Table of calculated minimum direct gap and maximum zone-centre phonon frequency without LO shift: crystals of space group R3m

Calculations with PBE+D3(BJ) in VASP were carried out for 11 crystals of space group R3m. The resulting minimum direct gap and maximum zone-centre phonon frequency without LO shift are summarized in the table.

```json
[
  {"crystal": "LiAlNCl", "minimum direct gap (eV)": 4.38, "max. phonon at Γ, no LO shift (cm⁻¹)": 642.42},
  {"crystal": "LiGaNCl", "minimum direct gap (eV)": 2.37, "max. phonon at Γ, no LO shift (cm⁻¹)": 554.75},
  {"crystal": "LiInNCl", "minimum direct gap (eV)": 1.08, "max. phonon at Γ, no LO shift (cm⁻¹)": 470.34},
  {"crystal": "PdSO", "minimum direct gap (eV)": 0.83, "max. phonon at Γ, no LO shift (cm⁻¹)": 447.96},
  {"crystal": "WSeS", "minimum direct gap (eV)": 1.81, "max. phonon at Γ, no LO shift (cm⁻¹)": 417.22},
  {"crystal": "LuAgPF", "minimum direct gap (eV)": 0.71, "max. phonon at Γ, no LO shift (cm⁻¹)": 301.28},
  {"crystal": "GaInSe3", "minimum direct gap (eV)": 0.41, "max. phonon at Γ, no LO shift (cm⁻¹)": 284.81},
  {"crystal": "ScSbTe2S", "minimum direct gap (eV)": 0.85, "max. phonon at Γ, no LO shift (cm⁻¹)": 266.63},
  {"crystal": "AuBiAsI", "minimum direct gap (eV)": 0.42, "max. phonon at Γ, no LO shift (cm⁻¹)": 257.33},
  {"crystal": "LaYGeI2", "minimum direct gap (eV)": 0.41, "max. phonon at Γ, no LO shift (cm⁻¹)": 200.25},
  {"crystal": "ZnSnTe2", "minimum direct gap (eV)": 0.51, "max. phonon at Γ, no LO shift (cm⁻¹)": 197.54}
]
```

Values of the maximum zone-centre phonon frequency without LO shift range from 197.54 cm⁻¹ for ZnSnTe2 to 642.42 cm⁻¹ for LiAlNCl. A broad positive relation between minimum direct gap and maximum zone-centre phonon frequency without LO shift is seen: the crystals with a larger minimum direct gap mostly show a higher maximum zone-centre phonon frequency without LO shift. The tendency does not hold for ZnSnTe2 and GaInSe3. With a minimum direct gap of 0.51 eV, ZnSnTe2 exceeds GaInSe3 (0.41 eV), but its maximum zone-centre phonon frequency without LO shift, 197.54 cm⁻¹, is lower than that of GaInSe3, 284.81 cm⁻¹. A further exception is given by ScSbTe2S and LuAgPF: ScSbTe2S has the larger minimum direct gap (0.85 eV against 0.71 eV), yet its maximum zone-centre phonon frequency without LO shift of 266.63 cm⁻¹ is lower than that of LuAgPF (301.28 cm⁻¹). The maximum zone-centre phonon frequency without LO shift diminishes monotonically as one element is moved down its group: LiAlNCl 642.42 cm⁻¹, LiGaNCl 554.75 cm⁻¹, LiInNCl 470.34 cm⁻¹. A mean maximum zone-centre phonon frequency without LO shift of 555.84 cm⁻¹ is obtained for the 3 crystals that contain chlorine, and one of 296.63 cm⁻¹ for the rest.